This page collects calculated volume per atom and formation energy for 16 crystals that contain sulfur. The calculations used LDA as implemented in CP2K.

```
crystal        structure  volume per atom (Å³)  formation energy (eV/atom)
Hg2SeS                Cm                 26.41                      −0.228
Hg7SeS6             Imm2                 25.23                      −0.264
ZnCd2Hg3Te3S3         Cm                 27.89                      −0.334
GeSnSeS              R3m                 22.34                      −0.346
Co3Ge2S2            R-3m                 12.92                      −0.394
SnPb2TeS2           C2/c                 26.54                      −0.444
Cd6Te2Se3S          P3m1                 28.94                      −0.472
SnS            rock salt                 23.06                      −0.481
SnPbSeS             Pmm2                 25.47                      −0.483
Cd2TeS            Pmn2_1                 28.58                      −0.498
InAgS2             P-4m2                 23.27                      −0.509
AlGa3TeSeS2           P1                 24.75                      −0.551
MoTeS                R3m                 20.42                      −0.598
Mo4Te3S5              Pm                 19.90                      −0.709
MgZn3Se2S2            C2                 21.13                      −0.919
K7NaS4             P-43m                 30.07                      −1.175
```

Across the table the volume per atom ranges from 12.92 Å³ for Co3Ge2S2 to 30.07 Å³ for K7NaS4. The volume per atom varies without a clear pattern when the crystals are ordered by formation energy. The mean volume per atom is 28.47 Å³ for the 3 crystals that contain cadmium and 23.19 Å³ for all others.